The 13 crystals that contain cadmium in the table were treated with PBE in VASP, and their formation energy and Debye temperature are given as calculated.

| crystal | structure | formation energy (eV/atom) | elastic Debye temperature (K) |
|---|---|---|---|
| Cd2SeS | P-4m2 | -0.62 | 197.6 |
| CdPt3 | Cu3Au type | -0.16 | 229.3 |
| Cd2SeS | P4/mmm | -0.47 | 261.2 |
| ZnCdO2 | Cmmm | -1.19 | 274.2 |
| Cd4SeS3 | Pm-3m | -0.48 | 277.1 |
| ZnBe2CdTeSe3 | Pmm2 | -0.57 | 280.1 |
| Zn5CdSe2S4 | P3m1 | -0.73 | 290.7 |
| Zn4CdS5 | I-4m2 | -0.76 | 313.8 |
| CdO | rock salt | -1.02 | 336.0 |
| ZnCd3O4 | Pm-3m | -1.02 | 357.3 |
| ZnIn4CdO8 | F-43m | -1.48 | 380.6 |
| Li6CdO4 | P4_2/nmc | -1.71 | 482.2 |
| ZnAl4CdO8 | F-43m | -2.52 | 623.5 |

Crystals with a higher formation energy tend to have a lower Debye temperature. Zn5CdSe2S4 is an exception: its formation energy is higher than that of ZnCdO2 (-0.73 eV/atom against -1.19 eV/atom), yet its Debye temperature is higher (290.7 K against 274.2 K). Cd2SeS (P4/mmm) and Cd2SeS (P-4m2) also break the trend: the formation energy of Cd2SeS (P4/mmm) is higher, at -0.47 eV/atom compared with -0.62 eV/atom, yet its Debye temperature is higher, at 261.2 K compared with 197.6 K.